### Calculated distance to the site's neighbours and maximum atomic spin moment for point defects in crystals that contain tin

We calculated distance to the site's neighbours and maximum atomic spin moment for 20 point defects in crystals that contain tin with r2SCAN, using VASP 6.6.1, and put the results in the table below.

```
crystal,crystal structure,defect,mean distance to neighbours (Å),max. spin moment of an atom (μB)
Si5SnN8,Pm,6.25% O,1.6814,0.27
Si3Sn3N8,P-6,"Ga-doped, cell of 28 atoms",1.9216,0.17
WSnO5,C2,"Al-doped, cell of 28 atoms",1.9359,0.71
Hf3SnO8,Immm,"Al-doped, cell of 24 atoms",1.9655,0.17
HfSi2SnO8,I-4m2,12.5% In,1.9679,0.10
HfSn3O8,Pmmm,"Ga-doped, cell of 24 atoms",2.0123,0.13
GeSn3O8,Pmmm,"N-doped, cell of 24 atoms",2.0745,0.62
Ba2ZrSnO6,P4/mmm,8.33% N,2.1196,0.56
Mg2Sn3O8,P6_3mc,"Li-doped, cell of 26 atoms",2.1892,0.10
MgZnSn4O10,Amm2,5% N,2.2244,0.57
Cu2HgSnS4,I-42m,"V-doped, cell of 32 atoms",2.2553,1.30
TiSnS4,I-4,"Ga-doped, cell of 30 atoms",2.2776,0.11
SnS2,I4_1/amd,"Fe-doped, cell of 24 atoms",2.3488,2.14
SnC,zinc blende,"Bi-doped, cell of 32 atoms",2.3521,0.12
Rb2SnCl6,Fm-3m,"Ga-doped, cell of 36 atoms",2.3620,0.11
KSnAs,P6_3mc,"Ga-doped, cell of 24 atoms",2.5333,0.16
Sn4Se3S5,R3m,"Nb-doped, cell of 24 atoms",2.5672,0.59
K2SnAs2,Ibam,"Bi-doped, cell of 30 atoms",2.8014,0.10
ZrNi4Sn,F-43m,"Sb-doped, cell of 24 atoms",2.8954,0.30
Pt2SnS6,–,"Br-doped, sheet, cell of 27 atoms",2.9043,0.40
```

Take the 5 crystals that contain sulfur: mean maximum atomic spin moment 0.91 μB. The others: mean maximum atomic spin moment 0.28 μB. As far as this table goes, maximum atomic spin moment and distance to the site's neighbours look unrelated.